### Computed band gap and mean nearest-neighbour distance, crystals that contain arsenic

Calculated band gap and mean nearest-neighbour distance for 10 crystals that contain arsenic are tabulated here. Method: r2SCAN+rVV10, program: VASP.

```
crystal,band gap (eV),mean nearest-neighbour distance (Å)
ScPbAsBr2 (P-6m2),1.3,2.8664
SnAsBr (P3m1),0.5,2.7637
MoAs2 (I4/mmm),0.0,2.7404
AlInAs2 (P4/mmm),0.0,2.7357
TaAs (I4_1md),0.0,2.6072
As4Te3S3 (Cm),0.6,2.5047
Al2AsP (Pmn2_1),1.7,2.3856
BeSnAs2 (I-42d),0.9,2.3566
In2AsN (P-4m2),0.0,2.3265
BSbAsP (R3m),0.0,2.1370
```

In this set, the mean nearest-neighbour distance does not follow the band gap in any clear way. ScPbAsBr2 has the largest mean nearest-neighbour distance (2.8664 Å), BSbAsP the smallest (2.1370 Å).